Calculated volume per atom, band gap and density of crystals that contain sulfur

Below are 16 crystals that contain sulfur with their volume per atom, band gap and density, as calculated in VASP 6.6.1 with PBEsol. Keep in mind that the mean atomic mass is worked out from the formula alone.

| crystal | structure | volume per atom (Å³) | band gap (eV) | mean atomic mass (u) | density (g/cm³) |
|---|---|---|---|---|---|
| Sn2Pb3Te3S2 | Imm2 | 29.5 | 0.000 | 130.6 | 7.4 |
| Sn3PbTeSe2S | Pmmm | 27.2 | 0.000 | 110.1 | 6.7 |
| CsLuS2 | P6_3/mmc | 26.6 | 2.008 | 93.0 | 5.8 |
| Pb8SeS7 | P2/m | 26.1 | 0.164 | 122.6 | 7.8 |
| ZnCd3Se2S2 | Cmm2 | 24.9 | 0.816 | 78.1 | 5.2 |
| La3PbS4 | Pm-3m | 24.8 | 0.000 | 94.0 | 6.3 |
| Na4TiZn2SnSe6S2 | Cm | 24.3 | 0.552 | 58.0 | 4.0 |
| BeCd3Se2S2 | P3m1 | 23.6 | 0.843 | 71.0 | 5.0 |
| SrCa3S4 | Pm-3m | 23.6 | 2.180 | 42.0 | 3.0 |
| Ba2ZnWS6 | Fm-3m | 22.0 | 0.000 | 71.6 | 5.4 |
| Mg5TeSe3S | Cm | 20.8 | 1.536 | 51.8 | 4.1 |
| Pd3Bi2S2 | R-3m | 20.2 | 0.000 | 114.5 | 9.4 |
| ScAl2InS6 | R3 | 19.1 | 1.894 | 40.6 | 3.5 |
| AgGaS2 | P3m1 | 18.3 | 0.708 | 60.4 | 5.5 |
| Ni3SeS | R3 | 13.6 | 0.000 | 57.4 | 7.0 |
| K2ZnS2O6 | R-3m | 13.5 | 4.032 | 27.6 | 3.4 |

The density ranges from 3.0 g/cm³ for SrCa3S4 up to 9.4 g/cm³ for Pd3Bi2S2. On the whole, the density and the mean atomic mass go up together: a higher density tends to come with a higher mean atomic mass. Ni3SeS and ZnCd3Se2S2 go the other way. Although the density of Ni3SeS (7.0 g/cm³) is higher than that of ZnCd3Se2S2 (5.2 g/cm³), the mean atomic mass of Ni3SeS (57.4 u) is lower than that of ZnCd3Se2S2 (78.1 u). Although the atoms in ZnCd3Se2S2 are heavier than those in Ni3SeS, ZnCd3Se2S2 is less dense because each atom takes up more space: 24.9 Å³ compared with 13.6 Å³. Keep in mind that PBEsol tends to give band gaps smaller than the measured values.